Table of calculated minimum direct gap, Poisson's ratio and effective hole mass for crystals of space group I-4

Calculations with PBEsol in VASP 6.6.1 were carried out for 8 crystals of space group I-4. The table gives the resulting minimum direct gap, Poisson's ratio and effective hole mass.

| crystal | minimum direct gap (eV) | Poisson's ratio | hole mass (mₑ) |
|---|---|---|---|
| MgIn2GeN4 | 0.87 | 0.297 | 0.3 |
| CdCuAgSiS4 | 0.91 | 0.362 | 0.4 |
| MgZnSi2As4 | 1.07 | 0.287 | 0.2 |
| LiIn2CuTe4 | 0.64 | 0.322 | 0.2 |
| Ga2CdTe4 | 1.11 | 0.260 | 0.2 |
| InPS4 | 2.41 | 0.250 | 0.8 |
| LiSiBSe4 | 2.56 | 0.287 | 0.5 |
| HfSnS4 | 1.64 | 0.248 | 1.0 |

The highest Poisson's ratio in the table belongs to CdCuAgSiS4 (0.362), the lowest to HfSnS4 (0.248). As a rule, the crystals whose minimum direct gap is larger are those whose Poisson's ratio is lower. The tendency is not without exceptions. Not every pair follows the trend, however. LiSiBSe4 has a larger minimum direct gap than HfSnS4, with 2.56 eV compared with 1.64 eV, but its Poisson's ratio of 0.287 is higher than the 0.248 of HfSnS4.